Computed volume per atom, lattice parameter c and lattice parameter b for crystals of space group Pca2_1

Using PBE in Quantum ESPRESSO 7.5, we computed the volume per atom, lattice parameter c and lattice parameter b of 6 crystals of space group Pca2_1. The table summarizes what came out.

\begin{tabular}{lrrr}
\hline
crystal & volume per atom (Å³) & c (Å) & b (Å) \\
\hline
HfO2 & 11.293 & 5.0838 & 5.052 \\
ZrO2 & 11.602 & 5.1285 & 5.099 \\
GaAlN2 & 11.204 & 5.1403 & 6.347 \\
TiNbO4 & 11.777 & 5.6262 & 5.328 \\
MnPBr & 17.055 & 5.7735 & 6.072 \\
CuSeS & 17.966 & 5.9955 & 6.002 \\
\hline
\end{tabular}

The volume per atom spans a range from 11.204 Å³ for GaAlN2 up to 17.966 Å³ for CuSeS. The table shows a positive tendency between lattice parameter c and volume per atom. A larger lattice parameter c mostly comes with a larger volume per atom. GaAlN2 and HfO2 go against this tendency. The lattice parameter c of GaAlN2 (5.1403 Å) is larger than that of HfO2 (5.0838 Å), yet its volume per atom (11.204 Å³) is smaller than the volume per atom of HfO2 (11.293 Å³). Averaged over the 3 crystals that contain oxygen, the volume per atom is 11.557 Å³, compared with 15.408 Å³ for the remaining crystals.